## Calculated maximum shift of a host atom, outward shift of the neighbours and maximum atomic spin moment of point defects in crystals that contain lutetium

Below are 11 point defects in crystals that contain lutetium with their maximum shift of a host atom, outward shift of the neighbours and maximum atomic spin moment. Every value comes from a PBEsol calculation in VASP.

| crystal | crystal structure | defect | max. shift of a host atom (Å) | mean outward shift of neighbours (Å) | max. spin moment of an atom (μB) |
|---|---|---|---|---|---|
| LuPO4 | I4_1/amd | Lu vacancy, cell of 35 atoms | 0.09 | 0.07 | 0.31 |
| Lu2MnS4 | spinel | Lu vacancy, cell of 27 atoms | 0.16 | 0.11 | 4.06 |
| LuAl3O6 | R3 | Lu vacancy, cell of 39 atoms | 0.21 | 0.12 | 0.38 |
| LaLuSc2Se6 | P3m1 | Sc vacancy (site 2 of 2), cell of 29 atoms | 0.21 | 0.02 | 0.09 |
| KLuF4 | R-3m | K-on-Lu antisite, cell of 24 atoms | 0.33 | 0.28 | 0.29 |
| Lu2TaNbO8 | P2 | Lu vacancy (site 1 of 2), cell of 23 atoms | 0.34 | 0.17 | 0.46 |
| LaLuO3 | P-3m1 | Lu vacancy, cell of 29 atoms | 0.40 | 0.21 | 0.24 |
| LuAlO3 | R3c | Al vacancy, cell of 39 atoms | 0.41 | 0.12 | 0.36 |
| LaLuCO | R3m | Lu vacancy, cell of 27 atoms | 0.43 | 0.36 | 0.27 |
| LaLuTa2O8 | C2 | La-on-Ta antisite (site 1 of 2), cell of 24 atoms | 0.53 | 0.38 | 0.40 |
| Lu2YF9 | P-3m1 | Lu vacancy, cell of 35 atoms | 1.59 | 0.08 | 0.40 |

Knowing the maximum atomic spin moment of a crystal here says little about its maximum shift of a host atom. The largest maximum atomic spin moment belongs to the Lu vacancy in Lu2MnS4 (4.06 μB), the smallest maximum atomic spin moment to the Sc vacancy in LaLuSc2Se6 (0.09 μB).